**Table of formation energy, minimum optical phonon frequency, volume per atom and density: crystals of space group P4/mmm**

Here we compare 8 crystals of space group P4/mmm by their formation energy, minimum optical phonon frequency, volume per atom and density. The values are not measured but calculated, with PET-OMAD-S in UPET.

```
crystal,formation energy (eV/atom),min. optical phonon at Γ (cm⁻¹),volume per atom (Å³),density (g/cm³)
Na2ScTlCl6,-1.51,-149.85,31.31,2.69
Cs2InAuCl6,-1.30,32.35,28.39,4.62
ZrTi2PbS6,-0.86,-221.61,19.48,5.00
YInN2,-0.82,118.55,13.56,7.09
LaZnPt2,-0.73,59.45,18.65,13.23
Be2PtRu,-0.49,110.80,10.80,12.08
WMo3,0.00,132.45,15.42,12.70
AlIn3,0.09,31.28,23.43,6.58
```

Looking down the column for volume per atom, we find the largest value for Na2ScTlCl6 (31.31 Å³) and the smallest for Be2PtRu (10.80 Å³). There is a tendency for density and volume per atom to run in opposite directions: a higher density generally comes with a smaller volume per atom. Not every pair fits, however. For LaZnPt2 and YInN2 the density is 13.23 g/cm³ and 7.09 g/cm³, and the volume per atom is 18.65 Å³ and 13.56 Å³, so the higher density here goes with the larger volume per atom. Why is LaZnPt2 denser than YInN2 when its volume per atom is larger? Its atoms are heavier on average, 148.6 u compared with 57.9 u, and since density is mean atomic mass over volume per atom, that accounts for the difference.

Where the table gives a negative phonon frequency, the frequency is in fact imaginary. This means the structure cannot be stable as it stands.